Crystals of two elements: calculated Fermi velocity and density

All entries in the table below, the Fermi velocity and density of 10 crystals of two elements, are results of calculations with rev-vdW-DF2 performed in VASP.

```
crystal   structure  mean Fermi velocity (×10⁵ m/s)  density (g/cm³)
NiPt3    Cu3Au type                           3.032             18.6
NiHg2        P4/mmm                           5.573             12.9
CuTe      rock salt                           9.130              7.8
FeS       NiAs type                           2.657              6.0
ScTe      NiAs type                           2.906              5.7
BS        NiAs type                          10.464              3.3
GePb           R-3m                           9.665              8.4
CoRh        WC type                           3.336             10.7
TiAl          P-3m1                           3.743              3.7
MnCo3    Cu3Au type                           2.688              9.3
```

Knowing the density of a crystal here tells us little about its Fermi velocity, since the two do not appear to be related in any clear way. Of the crystals in the table, NiPt3 has the highest density, at 18.6 g/cm³, and BS the lowest, at 3.3 g/cm³.